# Crystals of space group Pmm2 that contain nitrogen and their calculated bulk modulus and lattice parameter a

The following table reports calculated values of the bulk modulus and lattice parameter a for 19 crystals of space group Pmm2 that contain nitrogen, obtained at the PET-OMAD-S level in UPET.

```
crystal       bulk modulus (GPa)  a (Å)
AlIn3Sb3N                     57  4.212
TiRuMo2CN                    245  4.194
Ti2WMoCN                     209  4.193
Al2In2SbAs2N                  68  3.858
Ga4SbAs2N                     75  3.842
AlIn3SbN3                     99  3.625
GaInSbN                       68  3.207
AlGa3Sb2N2                    76  3.204
Zr3Ti3C2N4                   241  3.120
HfTi3C2N2                    253  3.074
Ta5MoN6                      322  2.918
Ta5WN6                       326  2.917
Ta3VW2N6                     335  2.887
TaNbN2                       306  2.862
W5MoN6                       354  2.853
WMoN2                        342  2.847
TaNbW2C2N2                   337  2.845
TaVN2                        308  2.762
VWN2                         337  2.743
```

The data suggest that the bulk modulus is generally lower in crystals whose lattice parameter a is larger. One pair that goes against it is TiRuMo2CN and GaInSbN. Although TiRuMo2CN has the larger lattice parameter a, 4.194 Å compared with 3.207 Å, its bulk modulus of 245 GPa is higher than the 68 GPa of GaInSbN. Those 6 crystals in the table that contain antimony show a mean bulk modulus of 74 GPa, the rest one of 301 GPa. A similar lattice parameter a does not guarantee a similar bulk modulus: AlIn3Sb3N and Ti2WMoCN, with 4.212 Å and 4.193 Å, have bulk moduli of 57 GPa and 209 GPa.